### Tabulated mean nearest-neighbour distance, shear modulus and bulk modulus for crystals of space group Cmmm that contain chlorine

For 6 crystals of space group Cmmm that contain chlorine, the mean nearest-neighbour distance, shear modulus and bulk modulus were computed with UPET 0.3.1 using PET-OMat-S. The values are collected in the table below.

| crystal | mean nearest-neighbour distance (Å) | shear modulus (GPa) | bulk modulus (GPa) |
|---|---|---|---|
| VNCl | 2.0652 | 66.8 | 119.09 |
| Li2FeCl4 | 2.5046 | 12.9 | 23.35 |
| Li2MnCl4 | 2.5523 | 12.2 | 23.53 |
| K4NaAgCl6 | 2.8995 | 9.2 | 17.66 |
| Cs2Pb2BrCl5 | 3.0618 | 7.5 | 20.62 |
| Cs3RbCl4 | 3.5671 | 7.4 | 14.93 |

Here the two orderings are completely opposed, so that whichever crystal ranks higher in shear modulus ranks lower in mean nearest-neighbour distance. Of the crystals listed, VNCl has the highest shear modulus, at 66.8 GPa, and Cs3RbCl4 the lowest, at 7.4 GPa.